**Calculated minimum direct gap, formation energy and mean nearest-neighbour distance for crystals of space group R3**

The table below holds minimum direct gap, formation energy and mean nearest-neighbour distance for 14 crystals of space group R3. All values were calculated with LDA using SIESTA.

```
crystal     minimum direct gap (eV)  formation energy (eV/atom)  mean nearest-neighbour distance (Å)
Sc2GaInSe6                     0.38                      -1.076                                2.607
PtIClO8                        0.41                      -0.103                                1.698
Li7TaSe6                       0.75                      -1.117                                2.483
GaIn6P7                        0.80                      -0.230                                2.470
ScAlGa2Se6                     0.86                      -0.872                                2.519
Sc2GaInS6                      0.90                      -1.402                                2.467
GaIn3O6                        1.49                      -1.975                                2.038
MgCdSn2O6                      1.77                      -2.089                                2.062
In3BiO6                        2.22                      -1.858                                2.154
ScIn3O6                        2.27                      -2.428                                2.091
YGa2InO6                       2.70                      -2.550                                1.981
Sc2GaInO6                      3.39                      -3.024                                2.002
Li7TaO6                        4.70                      -2.531                                1.895
Mg2SiGeO6                      4.74                      -2.912                                1.843
```

The highest formation energy belongs to PtIClO8 (-0.103 eV/atom) and the lowest to Sc2GaInO6 (-3.024 eV/atom). Where the minimum direct gap is larger, the formation energy is mostly lower. Counterexample: minimum direct gap of GaIn6P7 is larger than that of Sc2GaInSe6 (0.80 eV, 0.38 eV), yet the formation energy of GaIn6P7 is higher (-0.230 eV/atom, -1.076 eV/atom).

Caveat: some of these crystals exist only on paper, and calculations of this kind do not show which of them can be made.